Computed Fermi velocity and density of states near the Fermi level for crystals with the rock-salt structure

The table holds 12 crystals with the rock-salt structure. It lists their Fermi velocity and density of states near the Fermi level. Quantum ESPRESSO 7.5 was used to compute these with TPSS. The geometry of each crystal was first relaxed with r2SCAN. The mean atomic mass is not a calculated result. It follows from the formula.

```
crystal  mean Fermi velocity (×10⁵ m/s)  mean atomic mass (u)  DOS within 0.2 eV of the Fermi level (states/eV per atom)
TaP                                7.26                   106                                                      0.677
TaC                                9.71                    96                                                      0.309
WP                                 5.56                   107                                                      1.023
NbN                                8.92                    53                                                      0.432
CdO                                2.29                    64                                                      0.201
BP                                11.10                    21                                                      0.379
VN                                 4.38                    32                                                      0.808
ZrN                               10.17                    53                                                      0.334
ZrC                                5.72                    52                                                      0.151
PdO                                6.53                    61                                                      0.629
HfN                               10.93                    96                                                      0.302
HfB                                6.82                    95                                                      0.550
```

Of all crystals here, BP has the highest Fermi velocity. Its value is 11.10 ×10⁵ m/s. The lowest Fermi velocity is that of CdO, at 2.29 ×10⁵ m/s. The Fermi velocity and the density of states near the Fermi level seem unrelated in this set.